# Summary of mean nearest-neighbour distance, formation energy and density in crystals of space group P-3m1

For 11 crystals of space group P-3m1, we calculated the mean nearest-neighbour distance, formation energy and density with SevenNet-l3i5, using SevenNet 0.13.0, and collect the results here. Unlike the other columns, the mean atomic mass follows directly from the formula.

| crystal | mean nearest-neighbour distance (Å) | formation energy (eV/atom) | mean atomic mass (u) | density (g/cm³) |
|---|---|---|---|---|
| RbAgI2 | 3.3105 | -0.90 | 111.78 | 4.636 |
| Ge2SnTe3 | 3.0480 | -0.14 | 107.80 | 6.164 |
| Hf3Zn2Au | 2.8942 | -0.28 | 143.87 | 12.652 |
| SrZn2Sb2 | 2.8597 | -0.49 | 92.38 | 5.484 |
| EuCd2As2 | 2.8352 | -0.64 | 105.32 | 6.772 |
| TaAl | 2.8014 | -0.04 | 103.97 | 9.943 |
| Sc2GaInSe6 | 2.6791 | -0.88 | 74.83 | 4.630 |
| CoCu2Pd3Sn6 | 2.6477 | -0.27 | 101.46 | 8.624 |
| Mg3P2 | 2.5812 | -0.63 | 26.97 | 2.288 |
| NiPd | 2.5362 | 0.08 | 82.56 | 10.081 |
| ZrTiN2 | 2.2200 | -1.39 | 41.78 | 6.074 |

Crystals with a higher formation energy tend to have a higher density as well. Mg3P2 runs against this trend: its formation energy is higher than that of ZrTiN2 (-0.63 eV/atom against -1.39 eV/atom), yet its density, at 2.288 g/cm³, is lower than the 6.074 g/cm³ of ZrTiN2. Of all entries, NiPd has the highest formation energy, at 0.08 eV/atom, and ZrTiN2 the lowest, at -1.39 eV/atom. Compare EuCd2As2 and Mg3P2. Their formation energies are close, -0.64 eV/atom and -0.63 eV/atom, yet their densities are 6.772 g/cm³ and 2.288 g/cm³.